Table of elastic constant C44, Young's modulus and elastic constant C13 for crystals of space group P3m1 that contain nitrogen

Table below has 10 crystals of space group P3m1 that contain nitrogen. Columns: elastic constant C44, Young's modulus and elastic constant C13. All values calculated with PBEsol in the unnamed plane-wave code.

| crystal | C44 (GPa) | Young's modulus (GPa) | C13 (GPa) |
|---|---|---|---|
| Zr2MoC2N | 195.08 | 420.0 | 177.00 |
| ZrTiMo2N4 | 194.60 | 489.7 | 173.50 |
| TaAlN2 | 46.30 | 197.8 | 163.32 |
| V2WCN2 | 270.35 | 645.7 | 149.85 |
| AlGa2In3N6 | 57.39 | 184.5 | 96.17 |
| AlIn5N6 | 50.63 | 153.0 | 94.03 |
| AlB5N6 | 185.33 | 620.0 | 81.78 |
| MgTiN2 | 1.77 | 93.2 | 78.78 |
| MgHfN2 | 25.30 | 176.5 | 76.63 |
| MgZrN2 | 27.09 | 174.7 | 76.48 |

Crystals with a higher elastic constant C44 mostly have a higher Young's modulus too. Not without exceptions. Not all pairs follow. For Zr2MoC2N, elastic constant C44 is 195.08 GPa and Young's modulus is 420.0 GPa. For AlB5N6, elastic constant C44 is 185.33 GPa and Young's modulus is 620.0 GPa. So the higher elastic constant C44 comes with the lower Young's modulus here.

The Young's modulus of V2WCN2 is the highest here, 645.7 GPa. That of MgTiN2 is the lowest, 93.2 GPa. The 3 crystals that contain magnesium average 148.1 GPa in Young's modulus. The others average 387.2 GPa. Series with one element swapped down its group: MgTiN2 93.2 GPa, MgZrN2 174.7 GPa, MgHfN2 176.5 GPa. Each step raises Young's modulus.